## Comparing band gap and effective hole mass across crystals of space group P4/mmm

The table lists the band gap and effective hole mass of 6 crystals of space group P4/mmm. We calculate all values with r2SCAN in GPAW 26.7.0. For the geometry, we rely on a prior relaxation with PBE.

| crystal | band gap (eV) | hole mass (mₑ) |
|---|---|---|
| CsKAu2 | 0.518 | 0.190 |
| Ba3ZnP2S | 0.565 | 0.389 |
| CsRbSn2Br6 | 0.763 | 0.072 |
| CsRbAu2 | 0.999 | 0.230 |
| Ba3Ti2SnO9 | 2.140 | 1.245 |
| CsTlIBr | 3.133 | 0.613 |

- Most crystals follow one pattern here: the larger the effective hole mass, the larger the band gap.
- Compared with CsRbSn2Br6, CsKAu2 goes against the trend. It has a larger effective hole mass, 0.190 mₑ instead of 0.072 mₑ, and still its band gap of 0.518 eV is smaller than the 0.763 eV of CsRbSn2Br6.
- At 1.245 mₑ, the effective hole mass of Ba3Ti2SnO9 is the largest effective hole mass in the table. The smallest effective hole mass belongs to CsRbSn2Br6, with 0.072 mₑ.